The table below lists the density of states near the Fermi level and work function of 8 sheets that contain zirconium, calculated with PBE in GPAW. The structures used here come from an earlier relaxation with PBE+D3(BJ), a different method.

| crystal | form | DOS within 0.2 eV of the Fermi level (states/eV per atom) | work function (eV) |
|---|---|---|---|
| ZrHfNbTe6 | single layer | 0.53 | 4.6 |
| ZrSnSe4 | 2 layers | 0.24 | 5.8 |
| ZrTaS4 | 2 layers | 0.35 | 5.3 |
| ZrMoSe4 | single layer | 0.56 | 5.6 |
| Zr2HfSnTe8 | single layer | 0.29 | 4.9 |
| ZrTe2 | parallel, Te over Te | 0.32 | 4.8 |
| ZrMo2S6 | single layer | 0.56 | 6.0 |
| ZrTiSn2Se8 | 2 layers | 0.24 | 5.6 |

In this table, density of states near the Fermi level and work function show no clear relation. The 3 crystals that contain tellurium have a mean work function of 4.8 eV, the others one of 5.7 eV. The largest work function in the table belongs to ZrMo2S6 (6.0 eV), the smallest to ZrHfNbTe6 (4.6 eV).